The table lists the band gaps of 12 crystals that contain lead, as calculated with G0W0@PBE in VASP 6.6.1. The calculations were based on structures previously relaxed with PBE. Mean atomic masses are taken from the chemical formula and are not results of the calculations.

\begin{tabular}{lrrr}
\hline
crystal & structure & mean atomic mass (u) & band gap (eV) \\
\hline
ZrTiPb2O6 & Imm2 & 64.9 & 3.82 \\
Tl2SnPbI6 & P4/m & 149.6 & 1.63 \\
ZrTiSnPbO6 & Pmm2 & 56.1 & 2.79 \\
SnPbTeS & R3m & 121.4 & 0.47 \\
ZrTiPb2O6 & R3m & 64.9 & 3.81 \\
HfTiPb2O6 & P4/mmm & 73.7 & 2.57 \\
Ge2Pb2TeSe3 & Cm & 115.5 & 0.44 \\
HfTiPb2O6 & Pmm2 & 73.7 & 3.58 \\
PbSe & zinc blende & 143.1 & 1.07 \\
ZrPbS3 & P4mm & 78.9 & 1.67 \\
CaZr2PbO6 & P4/mmm & 52.6 & 3.37 \\
TlPbI3 & cubic perovskite & 158.5 & 2.11 \\
\hline
\end{tabular}

Among the crystals listed, the band gap is largest for ZrTiPb2O6 (Imm2) at 3.82 eV and smallest for Ge2Pb2TeSe3 at 0.44 eV. Crystals with a higher mean atomic mass tend to have a smaller band gap.

This does not hold for TlPbI3 and Ge2Pb2TeSe3. The mean atomic mass of TlPbI3 is higher, 158.5 u against 115.5 u, while its band gap is larger, 2.11 eV against 0.44 eV. A further exception is found for ZrTiPb2O6 (Imm2) and CaZr2PbO6: the mean atomic mass of ZrTiPb2O6 (Imm2) is higher (64.9 u against 52.6 u), yet its band gap is larger than that of CaZr2PbO6 (3.82 eV against 3.37 eV). For the 6 crystals that contain oxygen, the band gap averages 3.32 eV. The remaining crystals average 1.23 eV.